# Formation energy and mean nearest-neighbour distance of crystals that contain tin

This table holds formation energy and mean nearest-neighbour distance for 12 crystals that contain tin. The calculations used AM05 as implemented in Quantum ESPRESSO. Unlike the other columns, the mean atomic mass follows directly from the formula.

| crystal | formation energy (eV/atom) | mean nearest-neighbour distance (Å) | mean atomic mass (u) |
|---|---|---|---|
| Na2HgSn (F-43m) | −0.2049 | 3.14 | 91.3 |
| Ag2HgSn (F-43m) | 0.0952 | 2.96 | 133.8 |
| Li2HgSn (F-43m) | −0.3556 | 2.91 | 83.3 |
| Au2SnBi (P-6m2) | −0.1010 | 2.83 | 180.4 |
| AgAu2Sn (P-6m2) | 0.0157 | 2.74 | 155.1 |
| Au2PdSn (P-6m2) | 0.0174 | 2.72 | 154.8 |
| Sc3GeSn (Pm-3m) | −0.4194 | 2.68 | 65.2 |
| Si3Sn5 (Cm) | 0.1416 | 2.63 | 84.7 |
| ZrSnS4 (Cmmm) | −0.7825 | 2.51 | 56.4 |
| HfSnS4 (Cmmm) | −0.7852 | 2.50 | 70.9 |
| Sc3SnC (Pm-3m) | −0.8400 | 2.43 | 53.1 |
| TiSnO4 (F-43m) | −2.1266 | 1.82 | 38.4 |

The highest formation energy is found for Si3Sn5 (0.1416 eV/atom), the lowest formation energy for TiSnO4 (−2.1266 eV/atom). Crystals with a higher formation energy mostly have a higher mean atomic mass as well. The trend fails for Si3Sn5 and Au2SnBi. Si3Sn5 has the higher formation energy of the two, 0.1416 eV/atom against −0.1010 eV/atom. Still, its mean atomic mass is lower, at 84.7 u against 180.4 u. Crystals that contain gold (3 of them) average −0.0226 eV/atom in formation energy, the rest −0.5864 eV/atom.